**Computed maximum lasting d-shell moment, maximum instantaneous d-shell moment and quasiparticle mass enhancement across crystals that contain arsenic**

For 12 crystals that contain arsenic, we calculated the maximum lasting d-shell moment, maximum instantaneous d-shell moment and quasiparticle mass enhancement with PBEsol+DMFT as implemented in w2dynamics. The calculations used structures that had previously been relaxed with r2SCAN. The calculations assume a paramagnet at 600 K.

| crystal | structure | max. lasting moment of a d shell (μB) | max. instantaneous moment of a d shell (μB) | mass enhancement |
|---|---|---|---|---|
| CuAsN2 | C2 | 0.01 | 0.26 | 1.000 |
| CuAsN2 | P1 | 0.03 | 0.44 | 1.006 |
| Sr2NiCuAs2 | P-6m2 | 0.21 | 0.95 | 1.546 |
| Ni5GeAs | P4/mmm | 0.06 | 1.00 | 1.367 |
| BaRh2As2 | I4/mmm | 0.08 | 1.21 | 1.076 |
| NiAsO4 | I4_1md | 0.84 | 1.41 | 3.369 |
| Sr2TiTaNi2As4 | C222 | 0.28 | 1.64 | 1.211 |
| MoAs | Pnma | 0.15 | 1.76 | 1.143 |
| Mo2AsN | Pmm2 | 0.17 | 1.77 | 1.146 |
| Ta2V2Si4As3P | I4mm | 0.10 | 1.79 | 1.104 |
| Nb2V2Si4As3P | I4mm | 0.13 | 1.80 | 1.112 |
| Ti2V2Si4As3P | I4mm | 0.13 | 1.82 | 1.141 |

The quasiparticle mass enhancement is largest for NiAsO4 and smallest for CuAsN2 (C2). There is a tendency for the maximum lasting d-shell moment to be larger where the quasiparticle mass enhancement is larger. The tendency does not hold for Ni5GeAs and Nb2V2Si4As3P. Although Ni5GeAs has a larger quasiparticle mass enhancement, 1.367 compared with 1.112, its maximum lasting d-shell moment of 0.06 μB is smaller than the 0.13 μB of Nb2V2Si4As3P.